# Substitution energy and maximum gap near the Fermi level of point defects in crystals that contain indium

For each of 9 point defects in crystals that contain indium, we calculated the substitution energy and maximum gap near the Fermi level with r2SCAN+D3(BJ), using VASP.

| crystal | crystal structure | defect | substitution energy (eV) | max. gap near the Fermi level (eV) |
|---|---|---|---|---|
| InSbS | C2/m | O-doped, cell of 36 atoms | -0.95 | 1.066 |
| GaIn3Te2Se2 | P3m1 | Cd-doped, cell of 32 atoms | 0.83 | 0.650 |
| GaInTeSe | R3m | Sb-doped, cell of 28 atoms | 1.23 | 0.641 |
| InBi3Se6 | Cm | Si-doped, cell of 30 atoms | 0.94 | 0.329 |
| Ga3In3Te4Se2 | Cm | Sb-doped, cell of 36 atoms | 1.49 | 0.619 |
| GaIn2Se3 | P1 | Sn-doped, cell of 36 atoms | 1.58 | 0.607 |
| In2SeS | R3m | Sb-doped, cell of 32 atoms | 2.37 | 0.551 |
| InSe | R3m | Ga-doped, cell of 28 atoms | 3.28 | 0.740 |
| ZnIn2S4 | P6_3mc | Ga-doped, cell of 42 atoms | 0.20 | 0.374 |

O-doped InSbS has the largest maximum gap near the Fermi level in the set, at 1.066 eV, while the smallest maximum gap near the Fermi level belongs to Si-doped InBi3Se6, at 0.329 eV. Knowing the maximum gap near the Fermi level of a crystal in this set tells us little about its substitution energy. Here the defects carry no charge, and the energies refer to atoms taken from or given to the pure elements.